## The surface energy, mean nearest-neighbour distance and work function of films that contain silicon

The table below lists the surface energy, mean nearest-neighbour distance and work function of 16 films that contain silicon, all calculated with PBEsol in the unnamed code.

```
crystal	crystal structure	film	surface energy (J/m²)	mean nearest-neighbour distance (Å)	work function (eV)
Ba2SrSi6(010)	C2/m	4.0 Å	0.77	2.68	3.594
Si3C(11-20)	R3m	13.2 Å	0.87	2.00	4.665
Y2Al3SiSn(010)	Cm	10.3 Å	1.24	2.72	3.958
Th2SiGe(010)	Pmc2_1	5.9 Å	1.53	2.79	3.275
PdSi(010)	Pnma	6.9 Å	1.62	2.37	4.707
NiPdSiGe(100)	Pmn2_1	6.8 Å	1.63	2.32	4.633
PtSi(001)	Pnma	5.9 Å	1.69	2.44	4.794
CoIrSiGe(100)	P2_1	9.2 Å	1.88	2.31	4.675
CoNiSiGe(001)	P2_1/m	17.6 Å	1.95	2.27	4.491
CoNiSi4(001)	C2/m	12.9 Å	2.04	2.28	5.058
ZrHfSi2(100)	Pmn2_1	7.5 Å	2.07	2.53	3.629
W3Si4Ge2(010)	C2/m	9.2 Å	2.30	2.54	4.523
SiC4(10-11)	R-3m	9.5 Å	2.37	1.57	5.145
MoSi2(110)	I4/mmm	9.0 Å	2.43	2.54	4.259
TiRu2Si(110)	Heusler	14.7 Å	2.77	2.54	4.444
SiC(11-20)	R3m	7.7 Å	2.88	1.75	4.902
```

The work function ranges from 3.275 eV for Th2SiGe(010) to 5.145 eV for SiC4(10-11). Sorting the crystals by mean nearest-neighbour distance reveals a general tendency for the work function to be smaller where the mean nearest-neighbour distance is larger. Comparing PtSi(001) with CoNiSiGe(001) shows a departure from the tendency: PtSi(001) has the larger mean nearest-neighbour distance (2.44 Å versus 2.27 Å) but the larger work function (4.794 eV versus 4.491 eV). Comparing ZrHfSi2(100) with W3Si4Ge2(010) is instructive here: their mean nearest-neighbour distance differs only slightly, 2.53 Å against 2.54 Å, while their work function is clearly different, 3.629 eV against 4.523 eV. Taking the 3 crystals that contain carbon as one group, their mean work function comes to 4.904 eV, against 4.311 eV for all other crystals in the table.